Calculated minimum direct gap and lattice parameter a of crystals of space group I4mm that contain oxygen

The table holds minimum direct gap and lattice parameter a for 7 crystals of space group I4mm that contain oxygen. The values come from AM05 calculations run in SIESTA. Mean atomic mass comes from the formula alone, not from the calculations.

```
crystal	minimum direct gap (eV)	mean atomic mass (u)	a (Å)
NaLi2CuO2	2.86	22.1	3.667
KLi2CuO2	3.01	24.8	3.878
RbLi2CuO2	3.03	32.5	4.029
Li2TlCuO2	0.94	52.3	3.904
HfWO5	1.38	63.2	5.279
TiSnPb2O6	2.49	67.7	5.681
HfSnPb2O6	2.65	80.8	5.825
```

Lattice parameter a ranges from 3.667 Å for NaLi2CuO2 to 5.825 Å for HfSnPb2O6. Crystals with a higher mean atomic mass mostly have a larger lattice parameter a as well. Compare Li2TlCuO2 with RbLi2CuO2: mean atomic mass 52.3 u against 32.5 u, lattice parameter a 3.904 Å against 4.029 Å. The mean atomic mass of Li2TlCuO2 is higher, yet its lattice parameter a is smaller. The 4 crystals that contain copper have a mean lattice parameter a of 3.869 Å, the others one of 5.595 Å.